Below you'll find 11 crystals of space group I4mm that contain oxygen with their band gaps. These are calculated values. The method was LDA, run in VASP. The structures were not relaxed with the method used here. That step was done with PBEsol. The mean atomic mass is not a result of the calculations. It follows from the formula.

```
crystal	band gap (eV)	mean atomic mass (u)
SnPbSO2	0.000	78
RuWO5	0.000	52
VWO5	0.000	45
SnPbTeO2	0.000	97
SnPbSeO2	0.000	87
Y2BiSb3Br2O8	0.599	65
TaNbO5	1.213	51
HfWO5	1.387	63
WSiO5	1.621	42
ZrTiPb2O6	2.095	65
HfSnPb2O6	2.329	81
```

In this set, the band gap doesn't follow the mean atomic mass in any clear direction.

Calculations like these do not show whether all of these crystals can be made. Some of them exist only on paper.